Calculated distance to the site's neighbours and maximum gap near the Fermi level of tin-doped crystals

Listed below are 10 tin-doped crystals together with their distance to the site's neighbours and maximum gap near the Fermi level. These quantities were computed at the r2SCAN level, and VASP 6.6.1 was used for all calculations.

| crystal | crystal structure | defect | mean distance to neighbours (Å) | max. gap near the Fermi level (eV) |
|---|---|---|---|---|
| Al2SiO5 | Pnnm | Sn-doped, cell of 32 atoms | 2.186 | 3.56 |
| Al2GaInO6 | R3 | Sn-doped, cell of 40 atoms | 2.083 | 3.28 |
| AlGaAsP | R3m | Sn-doped, cell of 28 atoms | 2.565 | 1.58 |
| CdPbSe2 | P6_3mc | Sn-doped, cell of 32 atoms | 2.770 | 1.28 |
| ZnO | zinc blende | Sn-doped, cell of 32 atoms | 2.177 | 1.19 |
| InS | Pnnm | Sn-doped, cell of 32 atoms | 2.678 | 1.00 |
| MgZn2CdO4 | R3m | Sn-doped, cell of 32 atoms | 2.183 | 0.95 |
| SiGe | Imm2 | Sn-doped, cell of 32 atoms | 2.537 | 0.59 |
| ScAl3C3 | P6_3/mmc | Sn-doped, cell of 42 atoms | 2.176 | 0.39 |
| Mg2Ge | antifluorite | Sn-doped, cell of 24 atoms | 2.836 | 0.27 |

The distance to the site's neighbours ranges from 2.083 Å for Sn-doped Al2GaInO6 to 2.836 Å for Sn-doped Mg2Ge. No consistent trend linking the distance to the site's neighbours to the maximum gap near the Fermi level can be identified from the values listed. Averaged over the 4 crystals that contain oxygen, the distance to the site's neighbours is 2.157 Å. For the rest of the table, the average is 2.594 Å.